## The density of states near the Fermi level and work function of films with (110) faces

For 9 films with (110) faces I calculated the density of states near the Fermi level and work function with PBEsol, using SIESTA 5.4.2, and the following table sets out the results. The crystal structures had been relaxed beforehand with a different method, PBE.

| crystal | crystal structure | film | DOS within 0.2 eV of the Fermi level (states/eV per atom) | work function (eV) |
|---|---|---|---|---|
| Ti2AlCu(110) | Pmmm | 9.3 Å | 1.163 | 4.088 |
| Ta2CoMo(110) | Heusler | 8.9 Å | 0.865 | 4.293 |
| MnGa(110) | P4/mmm | 15.3 Å | 0.580 | 4.455 |
| AlCoCu(110) | half-Heusler | 3.9 Å | 1.026 | 4.140 |
| Si2GeSn(110) | P4/mmm | 10.9 Å | 0.417 | 4.373 |
| AgAu(110) | P4/mmm | 4.1 Å | 0.327 | 4.756 |
| NiPdSiGe(110) | Pmm2 | 4.7 Å | 0.345 | 4.700 |
| TaNi2(110) | I4/mmm | 9.0 Å | 0.621 | 4.395 |
| Fe2Co2NiPt(110) | P4/mmm | 4.1 Å | 0.784 | 4.816 |

As a rough rule, the larger the work function, the lower the density of states near the Fermi level, with some exceptions. Compare Fe2Co2NiPt(110) and Si2GeSn(110). The work function is 4.816 eV for Fe2Co2NiPt(110) and 4.373 eV for Si2GeSn(110), the density of states near the Fermi level 0.784 states/eV per atom and 0.417 states/eV per atom. Here the crystal with the larger work function has the higher density of states near the Fermi level, contrary to the trend. The work function ranges from 4.088 eV for Ti2AlCu(110) up to 4.816 eV for Fe2Co2NiPt(110).